The work function and density of states near the Fermi level of 7 films with (11-20) faces, calculated at the optB88-vdW level with VASP, are listed in the table. The crystal structures had been relaxed beforehand with PBEsol.

```
crystal,crystal structure,film,work function (eV),DOS within 0.2 eV of the Fermi level (states/eV per atom)
BaSi2(11-20),P6/mmm,10.2 Å,3.27,0.317
SiGePbC(11-20),P3m1,5.7 Å,5.01,0.399
NbN(11-20),WC type,8.8 Å,4.38,0.571
ZrWC2(11-20),P-6m2,9.1 Å,3.69,0.641
LaRu3SiSb(11-20),P-6m2,11.5 Å,4.27,0.833
FePd(11-20),R-3m,9.3 Å,4.67,0.874
SrZrBi2(11-20),R-3m,6.5 Å,3.80,0.908
```

The densities of states near the Fermi level are not ordered in any evident manner by the work functions. The work functions range from 3.27 eV for BaSi2(11-20) to 5.01 eV for SiGePbC(11-20).